The table lists the density, effective electron mass and mean nearest-neighbour distance of 13 crystals that contain zinc, calculated with PBEsol in SIESTA 5.4.2.

| crystal | structure | density (g/cm³) | electron mass (mₑ) | mean nearest-neighbour distance (Å) |
|---|---|---|---|---|
| ZnS | P3m1 | 4.231 | 0.2 | 2.315 |
| MgZn5Se6 | P3m1 | 4.844 | 0.1 | 2.470 |
| MgZnO2 | Cm | 4.235 | 0.3 | 1.973 |
| Zn4CdSe4S | Imm2 | 5.149 | 0.1 | 2.427 |
| MgSc2ZnAl2O8 | Imm2 | 3.991 | 0.4 | 1.964 |
| MgZnTe2 | R3m | 4.581 | 0.1 | 2.693 |
| Ca2ZnN2 | I4/mmm | 3.679 | 1.2 | 2.056 |
| Mg2ZnO3 | Immm | 4.688 | 0.3 | 2.115 |
| Zn3Cd2Se2S3 | R3m | 4.841 | 0.1 | 2.427 |
| Mg4ZnO5 | C2/m | 4.228 | 0.3 | 2.111 |
| Zn2GaAgS4 | Pmn2_1 | 4.411 | 0.2 | 2.331 |
| CaZn5O6 | P3m1 | 5.097 | 0.2 | 1.984 |
| ZnSn2O5 | Cmcm | 5.908 | 0.2 | 2.042 |

The largest mean nearest-neighbour distance belongs to MgZnTe2, at 2.693 Å. The smallest belongs to MgSc2ZnAl2O8, at 1.964 Å. Effective electron mass and mean nearest-neighbour distance mostly run opposite: a larger effective electron mass usually means a smaller mean nearest-neighbour distance.

Counterexample: Mg2ZnO3 and CaZn5O6. Effective electron mass: 0.3 mₑ and 0.2 mₑ. Mean nearest-neighbour distance: 2.115 Å and 1.984 Å. So Mg2ZnO3 has the larger effective electron mass and yet the larger mean nearest-neighbour distance. Another exception follows from the values. Effective electron mass: Ca2ZnN2 1.2 mₑ, MgZnO2 0.3 mₑ. Mean nearest-neighbour distance: Ca2ZnN2 2.056 Å, MgZnO2 1.973 Å. Thus Ca2ZnN2 has the larger effective electron mass of the two, while its mean nearest-neighbour distance is larger.